Computed ionisation energy and band gap of selected films that contain zinc

For 11 films that contain zinc, the ionisation energy and band gap were calculated with r2SCAN using the unnamed plane-wave code, and the results are given below. Before these calculations, the structures were relaxed with a different method, PBE.

```
crystal             crystal structure                     film  ionisation energy (eV)  band gap (eV)
ZnCdSe2(11-20)                    R3m                   16.8 Å                   5.954            1.6
ZnSnO3(001)                      C2/m                   22.9 Å                   8.024            2.0
MgZn2O3(010)                        –  15 Å, Zn at the surface                   6.331            2.0
MgZn4O5(10-10)                      –  14 Å, Mg at the surface                   5.304            1.5
CaZn2Sb2(10-11)                 P-3m1                   13.8 Å                   4.143            0.6
Zn3CdS4(11-20)                   P3m1                    9.8 Å                   6.393            2.6
MgZn3CdCuO6(10-10)                  –  10 Å, Cu at the surface                   6.185            1.0
Ba2ZnMoO6(110)                  Fm-3m                   11.6 Å                   5.689            2.2
Ca2MgZn3Sb4(10-11)                  –  14 Å, Mg at the surface                   3.619            0.8
MgZn3CdGeO6(10-10)                  –  10 Å, Ge at the surface                   5.897            1.6
MgZn3Se2S2(11-20)                P3m1                    4.0 Å                   6.411            3.3
```

Among these crystals, the band gap is largest for MgZn3Se2S2(11-20) (3.3 eV) and smallest for CaZn2Sb2(10-11) (0.6 eV). Crystals with a higher ionisation energy mostly have a larger band gap as well. The tendency does not hold for MgZn3CdCuO6(10-10) and Ba2ZnMoO6(110). Although the ionisation energy of MgZn3CdCuO6(10-10) is higher (6.185 eV against 5.689 eV), its band gap is smaller (1.0 eV against 2.2 eV). Likewise, ZnSnO3(001) has a higher ionisation energy than Zn3CdS4(11-20) (8.024 eV and 6.393 eV), while its band gap is smaller, with 2.0 eV compared with 2.6 eV. A similar ionisation energy does not mean a similar band gap here: MgZn2O3(010) and MgZn3Se2S2(11-20) have 6.331 eV and 6.411 eV, but 2.0 eV and 3.3 eV.